For 16 crystals of space group P3m1, the band gaps given below were calculated with HSE06, using the unnamed plane-wave code. Structural relaxation preceded these calculations and was performed with PBEsol. Unlike the other columns, the mean atomic mass is obtained directly from the formula and not from the calculations.

```json
[
  {"crystal": "TiSi3O8", "band gap (eV)": 6.077, "mean atomic mass (u)": 22},
  {"crystal": "ZrSi3O8", "band gap (eV)": 6.057, "mean atomic mass (u)": 25},
  {"crystal": "HfSi3O8", "band gap (eV)": 6.049, "mean atomic mass (u)": 33},
  {"crystal": "ScAl2N3", "band gap (eV)": 4.273, "mean atomic mass (u)": 23},
  {"crystal": "Y3ScAl4In4N12", "band gap (eV)": 2.677, "mean atomic mass (u)": 44},
  {"crystal": "MgZn3Se4", "band gap (eV)": 2.651, "mean atomic mass (u)": 67},
  {"crystal": "GaAlP2", "band gap (eV)": 2.272, "mean atomic mass (u)": 40},
  {"crystal": "MgGePN", "band gap (eV)": 2.147, "mean atomic mass (u)": 35},
  {"crystal": "Pb2SeS", "band gap (eV)": 1.629, "mean atomic mass (u)": 131},
  {"crystal": "Al2InSbP2", "band gap (eV)": 1.281, "mean atomic mass (u)": 59},
  {"crystal": "Y3ScIn4B4N12", "band gap (eV)": 1.180, "mean atomic mass (u)": 41},
  {"crystal": "AlGa2SbAs2", "band gap (eV)": 0.653, "mean atomic mass (u)": 73},
  {"crystal": "ZrTiMo2N4", "band gap (eV)": 0.000, "mean atomic mass (u)": 48},
  {"crystal": "In2CO", "band gap (eV)": 0.000, "mean atomic mass (u)": 64},
  {"crystal": "CdHgSn2S4", "band gap (eV)": 0.000, "mean atomic mass (u)": 85},
  {"crystal": "Hg2TeSe", "band gap (eV)": 0.000, "mean atomic mass (u)": 152}
]
```

- Along TiSi3O8 6.077 eV, ZrSi3O8 6.057 eV, HfSi3O8 6.049 eV, one element descends its group, and each step lowers the band gap.
- Where the band gap is larger, the mean atomic mass is mostly lower.
- Contrary to this tendency, the mean atomic mass of Pb2SeS (131 u) is higher than that of ZrTiMo2N4 (48 u), even though the band gap of Pb2SeS (1.629 eV) is larger than that of ZrTiMo2N4 (0.000 eV).
- The tendency is also not followed by MgZn3Se4 relative to Y3ScIn4B4N12: with a larger band gap (2.651 eV as opposed to 1.180 eV), MgZn3Se4 has a higher mean atomic mass (67 u as opposed to 41 u).
- Among the crystals, the 3 that contain silicon average 6.061 eV in band gap, against 1.443 eV for the remainder.